Below are substitution energy, maximum atomic spin moment and maximum gap near the Fermi level of 7 tin-doped crystals, calculated with r2SCAN+rVV10 using the unnamed plane-wave code.

```
crystal    crystal structure                      defect  substitution energy (eV)  max. spin moment of an atom (μB)  max. gap near the Fermi level (eV)
LaAsO4                I4_1/a  Sn-doped, cell of 24 atoms                       2.3                              0.15                                 4.4
Y2O3                    C2/m  Sn-doped, cell of 30 atoms                       6.8                              0.17                                 1.9
MnNiF6                   R-3  Sn-doped, cell of 32 atoms                       0.0                              2.65                                 1.8
SrAlGaS4              P4/nbm  Sn-doped, cell of 28 atoms                       3.7                              0.18                                 2.2
SrAgBiSe3             P2_1/m  Sn-doped, cell of 24 atoms                       0.4                              0.18                                 0.8
CdTe                wurtzite  Sn-doped, cell of 36 atoms                       2.9                              0.43                                 0.7
ZnSe                wurtzite  Sn-doped, cell of 36 atoms                       4.1                              0.36                                 0.3
```

As a rule, the entries with a larger maximum atomic spin moment are those with a smaller maximum gap near the Fermi level. Sn-doped MnNiF6 and Sn-doped ZnSe go against this: Sn-doped MnNiF6 has the larger maximum atomic spin moment of the two (2.65 μB against 0.36 μB), yet its maximum gap near the Fermi level is larger, 1.8 eV against 0.3 eV. The maximum atomic spin moment is largest for Sn-doped MnNiF6 and smallest for Sn-doped LaAsO4, at 2.65 μB and 0.15 μB respectively. Each defect is neutral, and atoms added or removed are exchanged with the pure elements.